# Table of density of states near the Fermi level, mean nearest-neighbour distance and work function for films with (001) faces

Please find below the density of states near the Fermi level, mean nearest-neighbour distance and work function of 14 films with (001) faces, which I calculated with PBEsol in VASP.

```
crystal           crystal structure                     film  DOS within 0.2 eV of the Fermi level (states/eV per atom)  mean nearest-neighbour distance (Å)  work function (eV)
GdP(001)                          –   8 Å, Gd at the surface                                                      0.088                                2.791                 3.9
Zr(001)                         fcc                    6.7 Å                                                      1.804                                3.058                 3.9
Hf2Ti3N5(001)                  Immm                   22.9 Å                                                      0.456                                2.123                 3.6
YBi(001)                  rock salt                   15.6 Å                                                      0.138                                3.077                 4.1
InTe(001)                 rock salt                   18.5 Å                                                      0.460                                3.050                 4.4
AuSn2(001)                   I4/mmm                   12.9 Å                                                      0.380                                2.971                 4.3
WSi2(001)                    I4/mmm                   15.6 Å                                                      0.376                                2.566                 4.5
Ba3Pt2Si3Ge(001)                  –  10 Å, Ge at the surface                                                      0.502                                2.634                 3.2
CuAg(001)                      C2/m                   12.9 Å                                                      0.324                                2.560                 4.5
Zr2Ti3Si10(001)                   –  11 Å, Zr at the surface                                                      0.478                                2.543                 3.4
Ni3Sn2Sb2(001)                 C2/m                   15.4 Å                                                      0.509                                2.556                 4.5
ZrC(001)                  rock salt                   11.7 Å                                                      0.182                                2.290                 4.2
Al4Ni3(001)                    C2/m                    9.0 Å                                                      0.551                                2.377                 4.5
TiVC2(001)                        –   8 Å, Ti at the surface                                                      0.349                                2.044                 4.1
```

Across these crystals, the density of states near the Fermi level and the work function vary without any clear relation to each other. Although the density of states near the Fermi level of Hf2Ti3N5(001) and that of InTe(001) are almost equal, at 0.456 states/eV per atom and 0.460 states/eV per atom, their work function differs clearly: 3.6 eV against 4.4 eV. At 1.804 states/eV per atom, the density of states near the Fermi level of Zr(001) is the highest in the table. That of GdP(001), at 0.088 states/eV per atom, is the lowest.